# A table of work function and density of states near the Fermi level for films with (11-20) faces that contain carbon

We calculated the work function and density of states near the Fermi level of 8 films with (11-20) faces that contain carbon with PBE, using CP2K 2026.2, and collect the results here. Before these calculations, all structures had been relaxed with PBEsol.

```
crystal         crystal structure   film  work function (eV)  DOS within 0.2 eV of the Fermi level (states/eV per atom)
ZrWC(11-20)                  P3m1  7.8 Å               3.287                                                      0.692
ZrHfCN(11-20)                P3m1  6.4 Å               3.420                                                      0.518
TiWC(11-20)                  P3m1  6.0 Å               3.634                                                      0.868
TiNbC2(11-20)                R-3m  7.7 Å               3.809                                                      0.349
SiGeC(11-20)                 P3m1  5.0 Å               4.624                                                      0.456
W2CO(11-20)                  P3m1  8.8 Å               4.650                                                      0.342
MoGeC2(11-20)                P3m1  4.8 Å               4.684                                                      0.323
Si3Ge2C(11-20)               P3m1  5.5 Å               4.756                                                      0.416
```

The work function and the density of states near the Fermi level tend to move in opposite directions, so a larger work function usually comes with a lower density of states near the Fermi level. One exception is Si3Ge2C(11-20), with a work function of 4.756 eV and a density of states near the Fermi level of 0.416 states/eV per atom, compared with W2CO(11-20), with a work function of 4.650 eV and a density of states near the Fermi level of 0.342 states/eV per atom. Its work function is larger, but its density of states near the Fermi level is higher.